## On the transverse speed of sound, volume per atom and elastic constant C44 of crystals of space group P-3m1 that contain germanium

In this section we turn to 11 crystals of space group P-3m1 that contain germanium, whose transverse speed of sound, volume per atom and elastic constant C44 were calculated with MACE-MPA-0 using MACE 0.3.16 and are set out in the table below.

| crystal | transverse speed of sound (km/s) | volume per atom (Å³) | C44 (GPa) |
|---|---|---|---|
| Zr2GeO6 | 3.5 | 10.7 | 160 |
| SiGe | 3.4 | 21.8 | 40 |
| GeSn2S3 | 2.2 | 23.4 | 38 |
| SrSi2Ge2 | 1.8 | 22.9 | 30 |
| Ge3Se2S | 2.5 | 21.9 | 53 |
| LaCd2Ge2 | 2.0 | 25.6 | 23 |
| Ge3SeS2 | 2.6 | 21.1 | 51 |
| LaMg2Ge2 | 2.4 | 25.4 | 24 |
| Mg2GeO4 | 3.8 | 11.4 | 57 |
| LaSi2Ge2 | 1.7 | 21.8 | 41 |
| Hf2GeO6 | 3.2 | 10.4 | 181 |

The elastic constants C44 range from 23 GPa for LaCd2Ge2 up to 181 GPa for Hf2GeO6. Comparing the elastic constant C44 with the volume per atom, one finds that a higher elastic constant C44 goes with a smaller volume per atom in most of the table. A departure from this tendency is seen for Ge3Se2S and SiGe. Of the two, Ge3Se2S has the higher elastic constant C44, 53 GPa compared with 40 GPa, whereas its volume per atom, 21.9 Å³, is larger than the 21.8 Å³ of SiGe. A mean elastic constant C44 of 133 GPa is found for the 3 crystals that contain oxygen, and of 38 GPa for the rest.